**Computed Poisson's ratio, mean nearest-neighbour distance, bulk modulus and Young's modulus for crystals that contain silicon**

For 11 crystals that contain silicon we calculated the Poisson's ratio, mean nearest-neighbour distance, bulk modulus and Young's modulus with PET-MAD-S 1.6, using UPET. The results are collected in the table below.

| crystal | structure | Poisson's ratio | mean nearest-neighbour distance (Å) | bulk modulus (GPa) | Young's modulus (GPa) |
|---|---|---|---|---|---|
| TaNbW2Si6Ge2 | Pc | 0.16 | 2.630 | 168 | 341.8 |
| Si4GeC5 | Imm2 | 0.17 | 1.894 | 201 | 398.9 |
| SiC | NiAs type | 0.20 | 2.027 | 251 | 458.1 |
| MgZn3Si4N8 | P1 | 0.24 | 1.815 | 193 | 296.8 |
| BaSi2 | P4_332 | 0.25 | 2.758 | 53 | 80.5 |
| Si7Sn | I-42m | 0.25 | 2.387 | 79 | 120.2 |
| SiGe3 | P-4m2 | 0.25 | 2.421 | 71 | 104.8 |
| Si6GeSn | R3m | 0.26 | 2.408 | 77 | 113.5 |
| Nb2Si2CN | P4mm | 0.31 | 2.031 | 223 | 251.4 |
| NbMoSi3C5 | Cm | 0.31 | 1.925 | 191 | 214.3 |
| Ta2Si2Ge3C | Cmm2 | 0.42 | 2.237 | 93 | 42.3 |

At 0.42, the Poisson's ratio of Ta2Si2Ge3C is the highest in the set. The lowest value, 0.16, belongs to TaNbW2Si6Ge2. Crystals with a higher Poisson's ratio generally have a lower Young's modulus.

Nb2Si2CN and BaSi2 depart from this pattern: with 0.31 against 0.25, Nb2Si2CN has the higher Poisson's ratio, yet its Young's modulus of 251.4 GPa is higher than the 80.5 GPa found for BaSi2. Another departure from the tendency concerns NbMoSi3C5 and SiGe3, with Poisson's ratio values of 0.31 and 0.25 and Young's modulus values of 214.3 GPa and 104.8 GPa, respectively, so that the higher Poisson's ratio is here accompanied by the higher Young's modulus.